Elastic constant C13 and Young's modulus of crystals that contain cobalt

For 16 crystals that contain cobalt I calculated the elastic constant C13 and Young's modulus with MACE-MPA-0, using MACE, and collected the results below.

\begin{tabular}{lrr}
\hline
crystal & C13 (GPa) & Young's modulus (GPa) \\
\hline
TiTa3Co8 (P-4m2) & 182 & 202 \\
CoRu7 (P-6m2) & 177 & 481 \\
FeCoNiPt (P4/mmm) & 166 & 265 \\
NbAlCoRh (P4mm) & 164 & 227 \\
Hf3Co3Si2Ge (P-6) & 148 & 238 \\
CoCuPt (I4mm) & 143 & 204 \\
Ti2Al3Co (P4mm) & 120 & 141 \\
Sc2CoSnO6 (P-6m2) & 118 & 100 \\
Ce2CoO4 (I4/mmm) & 111 & 127 \\
TiAlCoAg (P4mm) & 103 & 140 \\
Co5Ni2Si2Ge2 (P3m1) & 98 & 161 \\
Co3PtGeS2 (R-3m) & 96 & 99 \\
Co7Ag2Sn3 (P3m1) & 84 & 58 \\
CoAgRu2 (P6/mmm) & 78 & 128 \\
Co4Ag5Sn3 (P3m1) & 71 & 52 \\
SrMnCoAs2 (I-4m2) & 50 & 79 \\
\hline
\end{tabular}

Crystals with a higher Young's modulus mostly have a higher elastic constant C13 as well, though not in every case. Compare Hf3Co3Si2Ge and TiTa3Co8: Hf3Co3Si2Ge has a Young's modulus of 238 GPa and TiTa3Co8 one of 202 GPa, so Hf3Co3Si2Ge has the higher Young's modulus. Its elastic constant C13 is lower, though: 148 GPa for Hf3Co3Si2Ge, 182 GPa for TiTa3Co8. CoRu7 has the highest Young's modulus in the table at 481 GPa, and Co4Ag5Sn3 the lowest at 52 GPa. The 3 crystals that contain tin have a mean Young's modulus of 70 GPa, the others one of 192 GPa.